For this report I calculated the volume per atom, density and band gap of 17 crystals of space group Imm2 that contain oxygen with PBE, using Quantum ESPRESSO 7.5, and the results are collected in the table. The mean atomic mass follows from the formula of each crystal and was not obtained from the calculations.

| crystal | volume per atom (Å³) | mean atomic mass (u) | density (g/cm³) | band gap (eV) |
|---|---|---|---|---|
| HfTiPb2O6 | 13.64 | 74 | 8.968 | 2.501 |
| HfTa2NbO8 | 12.22 | 63 | 8.622 | 0.000 |
| HfAl2PbO6 | 10.88 | 54 | 8.175 | 3.115 |
| BaHfAl2O6 | 11.28 | 47 | 6.855 | 3.943 |
| SrHfAl2O6 | 10.63 | 42 | 6.497 | 4.162 |
| CaHfAl2O6 | 10.25 | 37 | 5.972 | 4.251 |
| MgHfAl2O6 | 9.82 | 35 | 5.968 | 3.977 |
| LaYAl2O6 | 10.77 | 38 | 5.825 | 4.201 |
| Sr2PtS2O2 | 19.14 | 67 | 5.780 | 0.000 |
| BaSrZr2O6 | 14.67 | 50 | 5.699 | 3.477 |
| BaCaTi2O6 | 12.73 | 37 | 4.817 | 2.522 |
| MgZn2O3 | 12.27 | 34 | 4.582 | 1.448 |
| Li4NbBi2SbO12 | 15.52 | 43 | 4.559 | 0.530 |
| Mg3ZnO4 | 11.47 | 25 | 3.660 | 2.447 |
| NbAlO4 | 17.01 | 31 | 2.992 | 3.742 |
| NaLi2N3O6 | 11.83 | 15 | 2.045 | 2.216 |
| NaNO2 | 14.10 | 17 | 2.031 | 2.476 |

The density ranges from 2.031 g/cm³ for NaNO2 to 8.968 g/cm³ for HfTiPb2O6. As far as I can see, the density tends to be higher where the mean atomic mass is higher, with some exceptions. I noticed at least one case that does not fit. With 43 u, the mean atomic mass of Li4NbBi2SbO12 is higher than the 35 u of MgHfAl2O6, but the density of Li4NbBi2SbO12 is lower, at 4.559 g/cm³ against 5.968 g/cm³. Although the atoms of Li4NbBi2SbO12 are heavier, it is less dense than MgHfAl2O6 because they take up more room, 15.52 Å³ per atom against 9.82 Å³. Since density is the mean atomic mass over the volume per atom, this fully explains the difference. The comparison of Sr2PtS2O2 with BaHfAl2O6 breaks the tendency too: Sr2PtS2O2 has a higher mean atomic mass, 67 u rather than 47 u, but a density that is lower, 5.780 g/cm³ rather than 6.855 g/cm³. At first it seemed odd to me that Sr2PtS2O2 is less dense than BaHfAl2O6 while having heavier atoms. The explanation is that the volume per atom is 19.14 Å³ in Sr2PtS2O2 against 11.28 Å³ in BaHfAl2O6, and density is mean atomic mass divided by volume per atom. For MgHfAl2O6 5.968 g/cm³, CaHfAl2O6 5.972 g/cm³, SrHfAl2O6 6.497 g/cm³, BaHfAl2O6 6.855 g/cm³, where only one element changes down a group, I found that the density goes up with each step. I split the table into the 7 crystals that contain hafnium and the rest. The first group has a mean density of 7.294 g/cm³, the second one of 4.199 g/cm³.

Compared with measured band gaps, those from PBE are usually too small.